Calculated minimum direct gaps for crystals of two elements

This table holds calculated minimum direct gaps for 14 crystals of two elements. The method is SCAN, and the program is VASP. The crystal structures were relaxed beforehand with PBEsol, a different method from the one used here. The mean atomic mass is read off the formula. It is not an output of the calculations.

\begin{tabular}{lrr}
\hline
crystal & mean atomic mass (u) & minimum direct gap (eV) \\
\hline
InI (Cmcm) & 121 & 1.363 \\
ZnTe (zinc blende) & 96 & 1.668 \\
OsS2 (Pnnm) & 85 & 0.830 \\
Rb2S (Pnma) & 68 & 2.663 \\
Sn3N4 (Fd-3m) & 59 & 0.816 \\
TeO2 (P2\_12\_12\_1) & 53 & 3.334 \\
ZrS2 (P4\_2/nmc) & 52 & 1.203 \\
AlAs (wurtzite) & 51 & 2.202 \\
Nb2O5 (Pmm2) & 38 & 2.438 \\
TiO2 (Pnma) & 27 & 3.713 \\
TiO2 (I4\_1/amd) & 27 & 2.843 \\
Al4C3 (R-3m) & 21 & 2.332 \\
Si3N4 (Fd-3m) & 20 & 4.008 \\
SiO2 (P6\_222) & 20 & 6.313 \\
\hline
\end{tabular}

Crystals with a larger minimum direct gap mostly have a lower mean atomic mass. Al4C3 and TeO2 are one counterexample. The minimum direct gap of TeO2 (3.334 eV) is larger than that of Al4C3 (2.332 eV), but the mean atomic mass of TeO2 (53 u) is higher than that of Al4C3 (21 u). Compare InI with Sn3N4 as well. The minimum direct gap is larger for InI (1.363 eV) than for Sn3N4 (0.816 eV), and still the mean atomic mass of InI is higher: 121 u against 59 u. Averaged over the 5 crystals that contain oxygen, the minimum direct gap is 3.728 eV. Over the remaining ones it is 1.898 eV. The minimum direct gap ranges from 0.816 eV for Sn3N4 up to 6.313 eV for SiO2.